Calculated ionisation energy and minimum direct gap, films with (110) faces

18 films with (110) faces, each with its ionisation energy and minimum direct gap. The numbers come from my r2SCAN calculations in VASP 6.6.1. Before computing the values, I relaxed the structures with PBEsol.

```
crystal            crystal structure                     film  ionisation energy (eV)  minimum direct gap (eV)
BaZnF4(110)                   Cmc2_1                    4.0 Å                    7.16                      5.7
NaBr(110)                  rock salt                   12.6 Å                    6.26                      4.5
NaPN2(110)                     I-42d                    7.0 Å                    5.43                      3.5
AlP(110)                 zinc blende                    3.9 Å                    6.30                      2.8
MgCdSe2(110)                   I-42d                    8.5 Å                    6.35                      2.6
MgS(110)                   rock salt                   20.1 Å                    5.25                      2.3
GeS2(110)                      I-42d                   13.8 Å                    6.92                      2.3
Pb2SeS(110)                   P4/mmm                    6.0 Å                    4.49                      1.8
GeSe2(110)                     I-42d                    8.2 Å                    6.31                      1.8
Al5As2P3(110)                      –  10 Å, As at the surface                    5.76                      1.6
Sb2AsS2(110)                    C2/m                    7.3 Å                    5.39                      1.5
InSb(110)                          –   9 Å, Sb at the surface                    4.74                      1.1
Zr3Sn3Se2S10(110)                  –   8 Å, Se at the surface                    6.27                      1.0
GeSn(110)                zinc blende         10.8 Å, H-capped                    4.56                      0.9
Hg2TeSe(110)                       –   9 Å, Te at the surface                    4.97                      0.7
Be5Sn5Sb6As4(110)                  –  11 Å, As at the surface                    4.83                      0.4
ZrPtGe(110)             half-Heusler                    4.3 Å                    4.04                      0.3
LiAsSe2(110)                    C2/m                   16.3 Å                    5.14                      0.3
```

NaBr(110) and GeSe2(110) have nearly the same ionisation energy, 6.26 eV and 6.31 eV, but clearly different minimum direct gaps: 4.5 eV and 1.8 eV. Where the ionisation energy is higher, the minimum direct gap is mostly larger as well.

One exception: GeSe2(110) has a higher ionisation energy than NaPN2(110), 6.31 eV against 5.43 eV, but its minimum direct gap is smaller, 1.8 eV against 3.5 eV. 3 crystals contain tin. Their minimum direct gap averages 0.8 eV, against 2.2 eV for the remaining ones.